This table holds calculated effective hole mass, minimum direct gap and effective electron mass for 8 crystals that contain arsenic. I ran the calculations in VASP at the LAK level. The structures used here were relaxed beforehand with r2SCAN. I did not calculate the mean atomic mass. It follows directly from the formula of each crystal.

```
crystal             hole mass (mₑ)  minimum direct gap (eV)  electron mass (mₑ)  mean atomic mass (u)
Au3AsSe3 (R3c)               1.129                    1.747                0.29                128.96
In5As4P (Imm2)               0.132                    0.713                0.05                 90.48
AlGaIn2Sb2As2 (Cm)           0.124                    0.585                0.06                 89.96
In8As5P3 (P2)                0.145                    0.903                0.06                 86.63
AgHgAsS3 (Cc)                1.054                    1.769                0.65                 79.93
Al3In2Sb2As3 (R3m)           0.198                    0.301                0.10                 77.89
AlGaSbAs (Cm)                0.174                    0.535                0.10                 73.35
Al3In2As3P2 (R3m)            0.320                    1.887                0.38                 59.73
```

As a rule, the effective hole mass and the effective electron mass rise together in this table, though not in every case. One deviation concerns Au3AsSe3 and AgHgAsS3: with 1.129 mₑ against 1.054 mₑ, Au3AsSe3 has the larger effective hole mass, yet its effective electron mass, 0.29 mₑ, is smaller than the 0.65 mₑ of AgHgAsS3. No crystal here has an effective hole mass above that of Au3AsSe3 (1.129 mₑ) or below that of AlGaIn2Sb2As2 (0.124 mₑ).